For 6 crystals that contain bismuth we have calculated the minimum optical phonon frequency and band gap with r2SCAN, using the unnamed plane-wave code, and the results are collected in the following table. The mean atomic mass needs no calculation of this kind, since the formula determines it.

| crystal | structure | min. optical phonon at Γ (cm⁻¹) | mean atomic mass (u) | band gap (eV) |
|---|---|---|---|---|
| Na2BiSbO4 | C2 | 68 | 55 | 1.53 |
| K2BiSbO4 | C2 | 64 | 59 | 2.09 |
| GdBi2ClO4 | P4/mmm | 57 | 84 | 1.55 |
| Cs2BiSbO4 | C2 | 46 | 83 | 2.66 |
| Ag2BiSbO4 | C2 | 22 | 76 | 1.35 |
| InBi | wurtzite | 20 | 162 | 0.00 |

As a broad tendency, the crystals with the higher minimum optical phonon frequency are those with the lower mean atomic mass, but the tendency admits exceptions. Compare GdBi2ClO4 with Ag2BiSbO4. The minimum optical phonon frequency is 57 cm⁻¹ for GdBi2ClO4 and 22 cm⁻¹ for Ag2BiSbO4, so that of GdBi2ClO4 is higher. Even so, the mean atomic mass of GdBi2ClO4, 84 u, is higher than that of Ag2BiSbO4, 76 u. The highest minimum optical phonon frequency in the table belongs to Na2BiSbO4 (68 cm⁻¹), the lowest to InBi (20 cm⁻¹).